We ran PBEsol calculations in GPAW for 10 crystals of four elements. The table shows the resulting formation energy and mean nearest-neighbour distance. The column for mean atomic mass comes from the formula alone.

```
crystal       structure  formation energy (eV/atom)  mean atomic mass (u)  mean nearest-neighbour distance (Å)
TiCu2WO6            R-3                      -1.822                    45                               1.9470
W2SiGeO8           Pmmm                      -1.979                    50                               1.8652
MgCdAsCl          P-6m2                      -0.667                    62                               2.6205
SrTiNiAs2         I-4m2                      -0.900                    69                               2.6144
AlCuMo2Se8           P2                      -0.309                    76                               2.4407
Cs2SiAsP           Ima2                      -0.503                    80                               2.7941
NiPd2PtGe4           Pm                      -0.472                    95                               2.4370
SnPbSeS          P4/mmm                      -0.487                   109                               2.9578
Al2Cu2Au3Sn2       P3m1                      -0.139                   112                               2.6146
Sn4Pb2Te3Se3       P2/m                      -0.379                   126                               3.0338
```

The mean atomic mass tends to follow the mean nearest-neighbour distance. Higher values of one mostly come with higher values of the other. An example against the trend: MgCdAsCl has a mean nearest-neighbour distance of 2.6205 Å, NiPd2PtGe4 one of 2.4370 Å. The mean atomic mass of MgCdAsCl is 62 u, which is lower than 95 u for NiPd2PtGe4. Compare SrTiNiAs2 and Al2Cu2Au3Sn2. The mean nearest-neighbour distance is almost equal (2.6144 Å and 2.6146 Å). The mean atomic mass is clearly different (69 u and 112 u).